## Computed electron affinity and minimum direct gap in a set of films that contain mercury

Calculations with PBE in GPAW 26.7.0 gave the electron affinity and minimum direct gap of 13 films that contain mercury, which are collected in the table.

| crystal | crystal structure | film | electron affinity (eV) | minimum direct gap (eV) |
|---|---|---|---|---|
| HgS(10-10) | wurtzite | 11.0 Å | 5.1 | 0.519 |
| Cd3Hg3Te2S4(11-20) | – | 7 Å, S at the surface | 5.0 | 0.629 |
| ZnHgSe2(10-10) | P6_3mc | 7.3 Å | 4.7 | 0.741 |
| MgZn2HgO4(11-20) | P3m1 | 8.4 Å | 4.9 | 0.802 |
| Cu2HgI4(101) | I-42m | 16.7 Å | 4.4 | 0.855 |
| CdHgTeSe(11-20) | R3m | 9.1 Å | 4.4 | 0.969 |
| CdHgSeS(11-20) | – | 8 Å, Se at the surface | 4.5 | 1.046 |
| HgCdSe2(11-20) | P3m1 | 8.8 Å | 4.5 | 1.108 |
| CdHgTeS(11-20) | R3m | 6.7 Å | 4.2 | 1.206 |
| Hg3TeSeS(11-20) | P3m1 | 4.5 Å | 4.1 | 1.235 |
| BeCdHgTe3(11-20) | P3m1 | 6.7 Å | 3.9 | 1.372 |
| HgCdTe2(11-20) | P3m1 | 7.0 Å | 4.0 | 1.385 |
| Mg2CdHgTe4(010) | Cm | 11.7 Å | 4.0 | 1.461 |

The minimum direct gap ranges from 0.519 eV for HgS(10-10) to 1.461 eV for Mg2CdHgTe4(010). The data indicate that a smaller minimum direct gap is usually found alongside a larger electron affinity. Compared with Cu2HgI4(101), CdHgSeS(11-20) has a larger electron affinity, 4.5 eV against 4.4 eV. Its minimum direct gap, however, is larger: 1.046 eV against 0.855 eV. Averaged over the 7 crystals that contain tellurium, the minimum direct gap is 1.180 eV, against 0.845 eV for the remaining crystals.